### Films with (001) faces: maximum atomic spin moment and density of states near the Fermi level

In this section we look at 21 films with (001) faces, whose maximum atomic spin moment and density of states near the Fermi level were calculated with LDA in SIESTA and are given in the table below. All crystal structures had first been relaxed with PBEsol, and the calculations were then carried out on those structures.

```
crystal,crystal structure,film,max. spin moment of an atom (μB),DOS within 0.2 eV of the Fermi level (states/eV per atom)
CoRh(001),P2/m,18.9 Å,1.706,1.64
CoO(001),–,"12 Å, Co at the surface",2.415,1.75
NiPd(001),C2/m,4.3 Å,0.800,1.72
MnSi(001),P2_13,4.5 Å,2.795,0.69
AlCoRu(001),Cmcm,6.4 Å,1.309,1.56
FeB(001),Pnma,4.0 Å,2.375,0.47
MnFe2Ni3(001),P2/m,12.2 Å,2.803,1.20
V4GaS8(001),F-43m,4.8 Å,0.674,0.48
MnGaFeAs(001),P2_1,14.0 Å,2.541,0.88
MnAlGe(001),P4/nmm,17.5 Å,1.976,0.69
FeCo(001),Imma,7.9 Å,2.852,0.86
NiCu(001),C2/m,15.4 Å,0.230,1.15
SrNiO2(001),Cmcm,3.7 Å,0.716,0.95
GaMo4S8(001),F-43m,9.7 Å,0.000,0.46
Co2PdPt(001),–,"9 Å, Pd at the surface",1.887,1.36
FeCoMoB4(001),–,"12 Å, Fe at the surface",1.445,0.40
CoRuSiGe(001),P2_1,4.7 Å,0.661,1.00
Co5Ni(001),P2/m,12.0 Å,1.641,1.17
MnSe2(001),Pa-3,11.6 Å,3.218,0.81
CoRu3(001),C2/m,13.7 Å,0.628,1.35
VO2(001),rutile,7.0 Å,0.812,0.55
```

- In the table, MnSe2(001) has the largest maximum atomic spin moment and GaMo4S8(001) the smallest, with values of 3.218 μB and 0.000 μB respectively.
- The density of states near the Fermi level does not appear to follow the maximum atomic spin moment in any clear way across this table.
- The crystals NiPd(001) and VO2(001) have nearly the same maximum atomic spin moment, 0.800 μB and 0.812 μB, yet their density of states near the Fermi level differs clearly, at 1.72 states/eV per atom for NiPd(001) and 0.55 states/eV per atom for VO2(001).